# Computed distance to the site's neighbours and change in volume per atom for point defects in crystals that contain selenium

This brief records the distance to the site's neighbours and change in volume per atom calculated for 10 point defects in crystals that contain selenium. All values came from PBEsol calculations run in VASP.

```
crystal     crystal structure                                                              defect  mean distance to neighbours (Å)  change in volume (%)
Cd4TeSe3                 Pmm2                                                            12.5% Al                            2.461                -0.867
CdHgSeS                   R3m  Al-doped, −3% biaxial strain in the (0001) plane, cell of 28 atoms                            2.314                -0.601
Zn2SeS                   P3m1                                                               25% P                            2.359                 0.060
BaTiSe3                  P3m1                                                            16.7% As                            3.025                 0.131
Cd8SeS7                  Cmmm                                                             7.14% P                            2.687                 0.208
Cd3SeS2                  P3m1                                                              25% Cl                            2.754                 1.089
GaCuSe2                 I-42d                                                            12.5% Hf                            2.535                 1.663
ZnCu2GeSe4              I-42m                                                            12.5% Pb                            2.842                 5.235
SrMgSe2                  R-3m                    25% Br, −1.5% biaxial strain in the (0001) plane                            3.477                11.975
Se                       Pbam                                                             12.5% I                            3.276                28.148
```

The largest distance to the site's neighbours in the table belonged to SrMgSe2 with 25% Br (3.477 Å), the smallest to Al-doped CdHgSeS (2.314 Å). Crystals with a larger distance to the site's neighbours mostly had a larger change in volume per atom as well. Against this, BaTiSe3 with 16.7% As had a larger distance to the site's neighbours than GaCuSe2 with 12.5% Hf (3.025 Å and 2.535 Å), while its change in volume per atom was smaller (0.131 % and 1.663 %). For the 4 entries that contain sulfur, the mean distance to the site's neighbours came to 2.529 Å. For the others it came to 2.936 Å.